# Distance to the site's neighbours and change in volume per atom calculated for point defects in crystals that contain phosphorus

We report here the distance to the site's neighbours and change in volume per atom of 10 point defects in crystals that contain phosphorus, as calculated at the PET-MAD-S 1.6 level in UPET.

```
crystal      crystal structure                                                                defect  mean distance to neighbours (Å)  change in volume (%)
MoP                    WC type  As-doped, −0.8% biaxial strain in the (0001) plane, cell of 36 atoms                           2.5049                 0.411
Al2AsP                     R3m                                                              14.3% Sn                           2.5705                 2.029
Al5InAs4P2                Pmm2                                            Si-doped, cell of 24 atoms                           2.4280                 1.223
TaNbP2                      Pc                                                              12.5% Si                           2.5710                 0.821
Al4PN3                    P3m1                                             S-doped, cell of 32 atoms                           2.2923                 0.087
AlIn2P3                   P3m1                                            Te-doped, cell of 24 atoms                           2.8159                 2.941
Al5Ga3AsP7                 R3m                                             B-doped, cell of 48 atoms                           2.0829                -1.976
Al3In2As3P2                R3m                                            Te-doped, cell of 30 atoms                           2.7352                 2.488
Al2Ga2SbP3                 R3m                                            Te-doped, cell of 32 atoms                           2.6660                 0.187
Al5As4P                   Imm2                                            Ge-doped, cell of 30 atoms                           2.4092                 0.396
```

Values of the change in volume per atom range from -1.976 % for B-doped Al5Ga3AsP7 to 2.941 % for Te-doped AlIn2P3. Crystals with a larger change in volume per atom generally have a larger distance to the site's neighbours as well. Si-doped Al5InAs4P2 and Te-doped Al2Ga2SbP3 depart from this pattern: with 1.223 % against 0.187 %, Si-doped Al5InAs4P2 has the larger change in volume per atom, yet its distance to the site's neighbours of 2.4280 Å is smaller than the 2.6660 Å found for Te-doped Al2Ga2SbP3. The mean change in volume per atom is 2.217 % for the 3 crystals that contain indium and 0.279 % for those that do not.